The Fermi velocity, mean nearest-neighbour distance, density of states near the Fermi level and density of elemental crystals

We report the calculated Fermi velocity, mean nearest-neighbour distance, density of states near the Fermi level and density of 11 elemental crystals. All values come from MS2 runs in VASP.

\begin{tabular}{lrrrrr}
\hline
crystal & structure & mean Fermi velocity (×10⁵ m/s) & mean nearest-neighbour distance (Å) & DOS within 0.2 eV of the Fermi level (states/eV per atom) & density (g/cm³) \\
\hline
Li & hcp & 7.8 & 3.028 & 0.47 & 0.58 \\
Mg & bcc & 11.4 & 3.083 & 0.42 & 1.79 \\
La & hcp & 3.6 & 3.694 & 1.85 & 6.36 \\
Zr & hcp & 3.6 & 3.174 & 0.90 & 6.54 \\
Zr & fcc & 4.9 & 3.189 & 1.44 & 6.61 \\
Sb & fcc & 14.6 & 3.319 & 0.67 & 7.82 \\
Sb & bcc & 15.1 & 3.213 & 0.58 & 7.92 \\
Lu & hcp & 3.3 & 3.317 & 1.55 & 10.52 \\
W & bcc & 8.3 & 2.734 & 0.45 & 19.40 \\
Pt & Cmcm & 4.4 & 2.703 & 1.54 & 21.58 \\
Ir & hcp & 5.6 & 2.701 & 1.14 & 22.77 \\
\hline
\end{tabular}

A higher Fermi velocity mostly goes with a lower density of states near the Fermi level. Compared with Zr (hcp), Zr (fcc) has a higher Fermi velocity, 4.9 ×10⁵ m/s against 3.6 ×10⁵ m/s, and nevertheless a higher density of states near the Fermi level, 1.44 states/eV per atom against 0.90 states/eV per atom. The highest density of states near the Fermi level belongs to La (1.85 states/eV per atom), the lowest to Mg (0.42 states/eV per atom).